Table of Debye temperature, longitudinal speed of sound and Poisson's ratio, crystals that contain nickel

Below are the Debye temperature, longitudinal speed of sound and Poisson's ratio of 11 crystals that contain nickel, each obtained from a PET-OMat-S calculation in UPET 0.3.1.

```
crystal	structure	elastic Debye temperature (K)	longitudinal speed of sound (km/s)	Poisson's ratio
FeNi2Au	Pmma	308.0	4.432	0.343
Co2NiPt	Cmmm	405.1	4.979	0.263
Ni3Ag3Sn2	Pmm2	215.6	3.781	0.388
Ni2Pd	Immm	375.2	5.258	0.338
Co3Ni	C2/m	489.6	5.775	0.264
Al3NiAg2	P4/mmm	267.8	4.573	0.386
NiW	P4/mmm	343.2	4.898	0.335
FeCo2Ni	P4mm	452.0	5.576	0.291
NiIrRu2	P-6m2	423.4	5.640	0.298
Ni3RuSi3Ge	Pm	489.4	6.368	0.291
NiCu2Pt	C2/m	334.0	4.660	0.334
```

A higher Poisson's ratio mostly goes with a lower Debye temperature in this table. Compare Ni3RuSi3Ge and Co2NiPt: Poisson's ratio 0.291 against 0.263, Debye temperature 489.4 K against 405.1 K. Despite the higher Poisson's ratio, Ni3RuSi3Ge has the higher Debye temperature. Likewise, Ni2Pd has a higher Poisson's ratio than NiCu2Pt (0.338, 0.334), and still its Debye temperature of 375.2 K is higher than the 334.0 K found for NiCu2Pt. The 3 crystals that contain cobalt have a mean Poisson's ratio of 0.273, the others one of 0.339.